# The defect formation energy and gap between filled and empty levels of sulfur vacancies

What follows is a table of 18 sulfur vacancies with their defect formation energy and gap between filled and empty levels, each value calculated with PBE+D3(BJ) in VASP 6.6.1.

| crystal | crystal structure | defect | defect formation energy (eV) | gap between filled and empty levels (eV) |
|---|---|---|---|---|
| BiSBr | Pnma | S vacancy, cell of 23 atoms | 1.743 | 1.45 |
| HfSn3S8 | Cm | S vacancy (site 2 of 8), cell of 23 atoms | 1.777 | 0.76 |
| WS2 | R3m | S vacancy (site 2 of 2), cell of 35 atoms | 1.860 | 0.57 |
| GaIn3Se2S2 | P3m1 | S vacancy (next to 3 In), cell of 31 atoms | 2.464 | 0.53 |
| W4Se3S5 | P3m1 | S vacancy (site 1 of 5), cell of 35 atoms | 3.535 | 0.51 |
| SnS2 | CdI2 type | S vacancy, −1.2% biaxial strain in the (0001) plane, cell of 26 atoms | 2.027 | 0.51 |
| W2Mo2SeS7 | Cm | S vacancy (site 1 of 7), cell of 23 atoms | 3.385 | 0.50 |
| W4TeS7 | P3m1 | S vacancy (site 7 of 7), cell of 35 atoms | 3.571 | 0.47 |
| WMoS4 | P-6m2 | S vacancy (next to 3 Mo), −3% biaxial strain in the (0001) plane, cell of 23 atoms | 2.919 | 0.40 |
| Ga4Se3S | P3m1 | S vacancy, cell of 31 atoms | 3.343 | 0.30 |
| WMo3S8 | Pmm2 | S vacancy (site 3 of 4), cell of 23 atoms | 3.356 | 0.28 |
| W2SeS3 | P-6m2 | S vacancy (site 3 of 3), cell of 35 atoms | 3.543 | 0.02 |
| Mo4TeSe4S3 | Cm | S vacancy (site 3 of 3), cell of 23 atoms | 3.422 | 0.00 |
| Mo2TeS3 | P3m1 | S vacancy (site 2 of 3), cell of 23 atoms | 3.541 | 0.00 |
| Ga4TeSeS2 | P3m1 | S vacancy (site 1 of 2), cell of 31 atoms | 3.343 | 0.00 |
| HfS2 | CdI2 type | S vacancy, cell of 26 atoms | 3.989 | 0.00 |
| ZrHf3S8 | P-3m1 | S vacancy (site 1 of 4), cell of 35 atoms | 4.081 | 0.00 |
| Hf2TiS6 | P-3m1 | S vacancy (site 2 of 3), cell of 35 atoms | 2.613 | 0.00 |

With a defect formation energy of 1.743 eV, the S vacancy in BiSBr is almost level with the S vacancy in HfSn3S8 at 1.777 eV, but the gap between filled and empty levels is 1.45 eV for the S vacancy in BiSBr and 0.76 eV for the S vacancy in HfSn3S8. The defect formation energy and the gap between filled and empty levels broadly run against each other here, so that a higher defect formation energy usually comes with a smaller gap between filled and empty levels. Not every pair fits, though. The S vacancy in W4TeS7 has a defect formation energy of 3.571 eV and the S vacancy in Ga4TeSeS2 one of 3.343 eV, so the S vacancy in W4TeS7 is the one with the higher defect formation energy, and still its gap between filled and empty levels of 0.47 eV is larger than the 0.00 eV of the S vacancy in Ga4TeSeS2. The S vacancy in W4Se3S5 is likewise out of line when set next to the S vacancy in Hf2TiS6. It has the higher defect formation energy of the two (3.535 eV, against 2.613 eV for the S vacancy in Hf2TiS6), while its gap between filled and empty levels of 0.51 eV is larger than the 0.00 eV found for the S vacancy in Hf2TiS6.